## Table: density of states near the Fermi level and work function for films that contain lithium

Below are 9 films that contain lithium with their density of states near the Fermi level and work function, as calculated in SIESTA with LDA. The crystal structures had been relaxed with PBEsol before these calculations.

| crystal | crystal structure | film | DOS within 0.2 eV of the Fermi level (states/eV per atom) | work function (eV) |
|---|---|---|---|---|
| Li4VFeO4F2(100) | – | 9 Å, Fe at the surface | 0.350 | 4.50 |
| LiGa2Ir(110) | Heusler | 6.4 Å | 0.361 | 4.43 |
| LiGaPd2(110) | Heusler | 8.4 Å | 0.431 | 4.20 |
| Li4VNiO4F2(100) | – | 9 Å, Ni at the surface | 0.369 | 4.14 |
| LiMgSn(110) | half-Heusler | 9.0 Å | 0.561 | 3.72 |
| Li2ZnGe(110) | F-43m | 10.8 Å | 0.144 | 3.19 |
| LiMoO2(11-20) | R-3m | 4.1 Å | 0.491 | 3.18 |
| LiTiO2(11-20) | R-3m | 5.8 Å | 0.351 | 3.06 |
| NaLiTi2O4(010) | C2/m | 7.3 Å | 0.292 | 2.25 |

The density of states near the Fermi level and the work function show no obvious trend against each other in this set. With a density of states near the Fermi level of 0.350 states/eV per atom for Li4VFeO4F2(100) and 0.351 states/eV per atom for LiTiO2(11-20), the two are almost equal there, yet the work function is 4.50 eV against 3.06 eV. The density of states near the Fermi level ranges from 0.144 states/eV per atom for Li2ZnGe(110) up to 0.561 states/eV per atom for LiMgSn(110).